9 point defects in crystals that contain manganese were calculated with r2SCAN in the unnamed plane-wave code. The table gives their maximum atomic spin moment and density of states near the Fermi level. Before the calculations, each structure was relaxed using PBE.

| crystal | crystal structure | defect | max. spin moment of an atom (μB) | DOS within 0.4 eV of the Fermi level (states/eV per atom) |
|---|---|---|---|---|
| MnCoNi6 | P4/mmm | Mn-on-Co antisite, cell of 32 atoms | 3.6 | 0.725 |
| Ti8Mn4Be3Os | Pm-3m | Ti-on-Mn antisite (site 2 of 2), cell of 32 atoms | 1.4 | 0.616 |
| Mn3Fe3Si2 | R3m | Al-doped, cell of 32 atoms | 2.7 | 0.898 |
| MnHg | CsCl type | Mn vacancy, cell of 31 atoms | 4.3 | 0.475 |
| MnPTe3 | – | Ge-doped, sheet, cell of 30 atoms | 4.2 | 0.316 |
| Mn6SnBi | P-6m2 | Mn vacancy (10-fold site), cell of 23 atoms | 3.5 | 0.850 |
| MnCoNiPd | Pmmm | 25% Zn | 3.8 | 0.530 |
| Ta3Mn3Sb2 | Pmm2 | Ta-on-Sb antisite (site 1 of 2), cell of 32 atoms | 3.4 | 0.824 |
| MnAu2 | I4/mmm | Ga-doped, cell of 27 atoms | 4.2 | 0.278 |

The density of states near the Fermi level is highest for Al-doped Mn3Fe3Si2 at 0.898 states/eV per atom and lowest for Ga-doped MnAu2 at 0.278 states/eV per atom. As a rule, the entries with larger maximum atomic spin moments show lower densities of states near the Fermi level. The Mn vacancy in Mn6SnBi and the Ti-on-Mn antisite in Ti8Mn4Be3Os go against this: the Mn vacancy in Mn6SnBi has the larger maximum atomic spin moment (3.5 μB against 1.4 μB), yet its density of states near the Fermi level is higher, 0.850 states/eV per atom against 0.616 states/eV per atom.